The data set covers 8 films with (11-20) faces. For each of them it gives the surface energy and mean nearest-neighbour distance, calculated with PET-MAD-S 1.6 using UPET 0.3.1.

| crystal | crystal structure | film | surface energy (J/m²) | mean nearest-neighbour distance (Å) |
|---|---|---|---|---|
| NbN(11-20) | NiAs type | 6.0 Å | 2.6 | 2.11 |
| Y2ScGaN4(11-20) | R3m | 6.6 Å | 1.9 | 2.08 |
| TaInS2(11-20) | P-6m2 | 6.7 Å | 1.1 | 2.51 |
| AlGa2SbAs2(11-20) | P3m1 | 8.4 Å | 0.6 | 2.47 |
| GeSn2C(11-20) | P3m1 | 7.9 Å | 0.5 | 2.27 |
| GaInSb2(11-20) | R3m | 4.4 Å | 0.4 | 2.66 |
| Zn2PI(11-20) | R3m | 8.1 Å | 0.4 | 2.36 |
| Pb3SeS2(11-20) | P-3m1 | 8.4 Å | 0.3 | 2.76 |

At the top end of the mean nearest-neighbour distance range stands Pb3SeS2(11-20) with 2.76 Å. The bottom end is Y2ScGaN4(11-20) with 2.08 Å. Across the table, a smaller mean nearest-neighbour distance is mostly found in crystals whose surface energy is higher. One exception is TaInS2(11-20): its surface energy is higher than that of GeSn2C(11-20) (1.1 J/m² against 0.5 J/m²), yet its mean nearest-neighbour distance is larger, at 2.51 Å against 2.27 Å.